**Films with (010) faces: band gap, surface energy, electron affinity and mean nearest-neighbour distance**

Below are the band gap, surface energy, electron affinity and mean nearest-neighbour distance of 8 films with (010) faces. All values come from PBEsol calculations run in the unnamed code.

| crystal | crystal structure | film | band gap (eV) | surface energy (J/m²) | electron affinity (eV) | mean nearest-neighbour distance (Å) |
|---|---|---|---|---|---|---|
| RuPSe(010) | P2_1/c | 5.9 Å | 0.2 | 1.4 | 4.720 | 2.2988 |
| AlIn2Cu3O6(010) | C2/m | 9.5 Å | 0.4 | 1.1 | 3.851 | 1.8796 |
| Pb5Te2Se2S(010) | R3m | 8.8 Å | 1.0 | 0.3 | 3.781 | 2.8567 |
| Zn2CdHg2Te5(010) | Imm2 | 6.7 Å | 1.0 | 0.3 | 3.916 | 2.6871 |
| FeAsSe(010) | P2_1/c | 5.8 Å | 0.2 | 1.3 | 4.650 | 2.2685 |
| Ga3InSbAs3(010) | Cm | 6.2 Å | 0.2 | 0.6 | 4.764 | 2.4965 |
| K2BiSbTe4(010) | C2/m | 6.7 Å | 0.6 | 0.4 | 3.602 | 3.1380 |
| Na5LiC6(010) | Imm2 | 6.1 Å | 3.4 | 0.4 | 1.217 | 1.8636 |

On the whole, the band gap goes down as the electron affinity goes up: where the electron affinity is larger, the band gap is mostly smaller. For Zn2CdHg2Te5(010) against K2BiSbTe4(010) it works the other way: the larger electron affinity belongs to Zn2CdHg2Te5(010) (3.916 eV against 3.602 eV), but the band gap of Zn2CdHg2Te5(010) is larger (1.0 eV against 0.6 eV).